**Results for crystals of space group Cm: formation energy and volume per atom**

The values below were calculated, not measured. They cover formation energy and volume per atom for 13 crystals of space group Cm and were obtained with PBEsol in the unnamed plane-wave code.

| crystal | formation energy (eV/atom) | volume per atom (Å³) |
|---|---|---|
| LaScTaNbO8 | −3.146 | 13.25 |
| Mg2ZrTi3O10 | −3.113 | 11.82 |
| ZrTiV2O8 | −2.806 | 12.25 |
| Mg5ZnO6 | −2.489 | 11.11 |
| WSnO5 | −1.852 | 12.74 |
| Hf2Ti3TaN6 | −1.759 | 10.25 |
| La4C4S3O | −1.236 | 20.86 |
| TiNb2WS8 | −0.848 | 20.90 |
| HfSnSe4 | −0.609 | 29.00 |
| Cd2PbTe2Se | −0.336 | 34.21 |
| TiW2Si3Ge3 | −0.313 | 14.30 |
| Hg3SeS2 | −0.199 | 26.47 |
| Ga3InSb2As2 | −0.172 | 26.91 |

A tendency showed between volume per atom and formation energy: the two mostly rose together. The comparison of LaScTaNbO8 with Hf2Ti3TaN6 ran the other way. With 13.25 Å³ against 10.25 Å³, LaScTaNbO8 had the larger volume per atom, yet its formation energy of −3.146 eV/atom was lower than the −1.759 eV/atom of Hf2Ti3TaN6.